**Sheets that contain tellurium: minimum direct gap and electron affinity**

I calculated the minimum direct gap and electron affinity of 8 sheets that contain tellurium with HSEsol, using VASP, and collected the results in the table below. The structures used here had already been relaxed with rev-vdW-DF2.

```
crystal                     form  minimum direct gap (eV)  electron affinity (eV)
MoTe2       parallel, Te over Te                     1.62                     3.7
Mo2Te3Se                2 layers                     1.55                     3.7
WTe2                    3 layers                     1.50                     3.7
SnTe                single layer                     1.15                     3.9
GeSnSb4Te8          single layer                     0.99                     4.2
PbSb2Te4    parallel, Te over Te                     0.99                     4.3
GeBi2Te4                2 layers                     0.98                     4.3
SnSb2Te4                2 layers                     0.52                     4.4
```

The mean electron affinity comes to 4.3 eV over the 3 crystals that contain antimony, and to 3.9 eV over all others. Crystals with a larger minimum direct gap mostly have a smaller electron affinity.